We calculated the mean nearest-neighbour distance and maximum zone-centre phonon frequency without LO shift of 12 crystals of space group I4/mmm with PET-MAD-S 1.6 in UPET. The table reports the results.

| crystal | mean nearest-neighbour distance (Å) | max. phonon at Γ, no LO shift (cm⁻¹) |
|---|---|---|
| Ge5Te4S | 2.865 | 186.54 |
| LaPd2Si2 | 2.620 | 302.52 |
| LaAl8Cu4 | 2.638 | 332.03 |
| Hf2Ag | 2.982 | 154.13 |
| SrLi2Ta2Se7 | 2.607 | 361.52 |
| NbGe2 | 2.779 | 207.91 |
| Hf2Cu | 2.816 | 159.52 |
| Hf2Au | 2.967 | 155.49 |
| NbAl3 | 2.714 | 348.44 |
| ThGeTe | 3.113 | 186.80 |
| Hf6Ta | 3.063 | 152.80 |
| ZrAl3 | 2.839 | 331.99 |

At 361.52 cm⁻¹, the maximum zone-centre phonon frequency without LO shift of SrLi2Ta2Se7 is the highest in the table. At the other end stands Hf6Ta, with 152.80 cm⁻¹. Where the mean nearest-neighbour distance is larger, the maximum zone-centre phonon frequency without LO shift is usually lower. One exception is ThGeTe. Its mean nearest-neighbour distance of 3.113 Å exceeds the 2.967 Å of Hf2Au, but its maximum zone-centre phonon frequency without LO shift (186.80 cm⁻¹) is higher than that of Hf2Au (155.49 cm⁻¹). Averaged over the 3 crystals that contain aluminium, the maximum zone-centre phonon frequency without LO shift is 337.49 cm⁻¹. For the remaining crystals the mean is 207.47 cm⁻¹. Consider Hf2Cu 159.52 cm⁻¹, Hf2Ag 154.13 cm⁻¹, Hf2Au 155.49 cm⁻¹. These crystals differ in a single element from one group, yet their maximum zone-centre phonon frequency without LO shift changes direction within the series.